Crystals that contain caesium: minimum direct gaps

Using VASP at the PBE+rVV10L level, we have calculated the minimum direct gaps of 7 crystals that contain caesium, and the table below sets them side by side. The geometries entering these calculations come from a prior relaxation with PBE. The column for the mean atomic mass requires no calculation, as it is given by the formula of each crystal.

| crystal | minimum direct gap (eV) | mean atomic mass (u) |
|---|---|---|
| CsI (CsCl type) | 3.7 | 129.91 |
| CsTlBrCl (P4mm) | 2.9 | 113.16 |
| CsTlIBr (P4/mmm) | 2.7 | 136.02 |
| CsTlBrF (P4mm) | 2.7 | 109.05 |
| Cs2Pb2I3Cl3 (Pmm2) | 1.9 | 116.73 |
| CsTlHBr (P4mm) | 1.7 | 104.55 |
| Cs3Sb (Fm-3m) | 0.9 | 130.12 |

In this table, the minimum direct gap and the mean atomic mass show no clear relation to each other. The minimum direct gap ranges from 0.9 eV for Cs3Sb up to 3.7 eV for CsI.